For 10 crystals that contain germanium, the maximum zone-centre phonon frequency without LO shift and density were calculated in GPAW at the r2SCAN level and are listed in the table.

```json
[
  {"crystal": "In2Ge", "structure": "antifluorite", "max. phonon at Γ, no LO shift (cm⁻¹)": 115.31, "density (g/cm³)": 6.359},
  {"crystal": "HfGe", "structure": "zinc blende", "max. phonon at Γ, no LO shift (cm⁻¹)": 208.87, "density (g/cm³)": 7.439},
  {"crystal": "WGe", "structure": "WC type", "max. phonon at Γ, no LO shift (cm⁻¹)": 272.88, "density (g/cm³)": 13.409},
  {"crystal": "WGe2", "structure": "I4/mmm", "max. phonon at Γ, no LO shift (cm⁻¹)": 273.94, "density (g/cm³)": 12.098},
  {"crystal": "TiNiGe", "structure": "half-Heusler", "max. phonon at Γ, no LO shift (cm⁻¹)": 289.68, "density (g/cm³)": 6.709},
  {"crystal": "Si2GeSn", "structure": "P3m1", "max. phonon at Γ, no LO shift (cm⁻¹)": 388.02, "density (g/cm³)": 4.235},
  {"crystal": "SiGe3", "structure": "C2/m", "max. phonon at Γ, no LO shift (cm⁻¹)": 457.92, "density (g/cm³)": 4.608},
  {"crystal": "SiGe", "structure": "Pmna", "max. phonon at Γ, no LO shift (cm⁻¹)": 495.54, "density (g/cm³)": 3.894},
  {"crystal": "VGe2B", "structure": "P3m1", "max. phonon at Γ, no LO shift (cm⁻¹)": 513.48, "density (g/cm³)": 5.625},
  {"crystal": "SrScGeH", "structure": "P-6m2", "max. phonon at Γ, no LO shift (cm⁻¹)": 693.02, "density (g/cm³)": 4.077}
]
```

The density is highest for WGe and lowest for SiGe, with values of 13.409 g/cm³ and 3.894 g/cm³. The maximum zone-centre phonon frequency without LO shift mostly runs against the density. A crystal whose density is higher usually has a lower maximum zone-centre phonon frequency without LO shift. The tendency does not hold for WGe2 and In2Ge. With a density of 12.098 g/cm³ against 6.359 g/cm³, WGe2 still has a maximum zone-centre phonon frequency without LO shift of 273.94 cm⁻¹, which is higher than the 115.31 cm⁻¹ of In2Ge. Averaged over the 3 crystals that contain silicon, the density is 4.246 g/cm³. For the rest it is 7.959 g/cm³.